The table lists the Poisson's ratio, minimum optical phonon frequency and Young's modulus of 12 crystals that contain tantalum, calculated with EAM in LAMMPS.

| crystal | structure | Poisson's ratio | min. optical phonon at Γ (cm⁻¹) | Young's modulus (GPa) |
|---|---|---|---|---|
| Ta6W | Fmmm | 0.3357 | 35 | 203 |
| TaW6 | Fmmm | 0.2918 | 51 | 363 |
| TaCoCu | Cmcm | 0.3469 | 56 | 160 |
| Ta8Au | I4/mmm | 0.3455 | 60 | 164 |
| Ta3AlCo8 | C2/m | 0.3604 | 65 | 173 |
| TaW4 | Fmmm | 0.2958 | 69 | 347 |
| TaAgW3 | Cm | 0.3118 | 80 | 254 |
| Ta2W2Mo | Cm | 0.3092 | 91 | 284 |
| TiTaW6 | Pmmm | 0.2881 | 110 | 330 |
| TaW7 | Im-3m | 0.2886 | 118 | 371 |
| TaWMo2 | Heusler | 0.3075 | 160 | 293 |
| TaNiWMo | F-43m | 0.3284 | 161 | 223 |

Highest value of Poisson's ratio: Ta3AlCo8, 0.3604. Lowest value: TiTaW6, 0.2881. In most cases, a crystal whose Poisson's ratio is higher has a lower Young's modulus.

Compare TaW6 with TiTaW6: the Poisson's ratio is 0.2918 and 0.2881, so TaW6 has the higher Poisson's ratio. The Young's modulus of TaW6 (363 GPa) is nevertheless higher than that of TiTaW6 (330 GPa). Mean Poisson's ratio: 0.3063 for the 9 crystals that contain tungsten, 0.3509 for the rest.